### Calculated formation energy and minimum direct gap for crystals that contain bromine

The table lists formation energy and minimum direct gap for 9 crystals that contain bromine, calculated with LDA in VASP. The mean atomic mass in the table comes from the formula of each crystal rather than from the calculations.

\begin{tabular}{lrrrr}
\hline
crystal & structure & formation energy (eV/atom) & mean atomic mass (u) & minimum direct gap (eV) \\
\hline
Na4BrCl3 & Pmmm & -1.7889 & 34.78 & 3.336 \\
Ca4SiIBr3 & P-43m & -1.3528 & 61.67 & 0.381 \\
Ba2Br2O & Ibam & -2.7884 & 90.09 & 3.054 \\
Cs2ZnPbBr6 & Pmm2 & -1.5010 & 101.78 & 1.873 \\
La2I3Br3 & Amm2 & -2.1325 & 112.28 & 1.724 \\
CsPbBr3 & cubic perovskite & -1.5029 & 115.96 & 1.159 \\
CsPbBr3 & Amm2 & -1.5342 & 115.96 & 1.410 \\
CsPbIBr2 & P4/mmm & -1.4170 & 125.36 & 0.999 \\
Tl4BrCl3 & Pmmm & -1.0152 & 125.47 & 1.310 \\
\hline
\end{tabular}

As a rule, though not without exceptions, the minimum direct gap is smaller for crystals whose formation energy is higher. A departure from this pattern is seen for Cs2ZnPbBr6 and CsPbBr3 (Amm2). Their formation energies are -1.5010 eV/atom and -1.5342 eV/atom, so Cs2ZnPbBr6 has the higher formation energy, but the minimum direct gaps are 1.873 eV and 1.410 eV, so the minimum direct gap of Cs2ZnPbBr6 is larger. Of all the entries, Tl4BrCl3 reaches the highest formation energy and Ba2Br2O the lowest, with -1.0152 eV/atom and -2.7884 eV/atom respectively.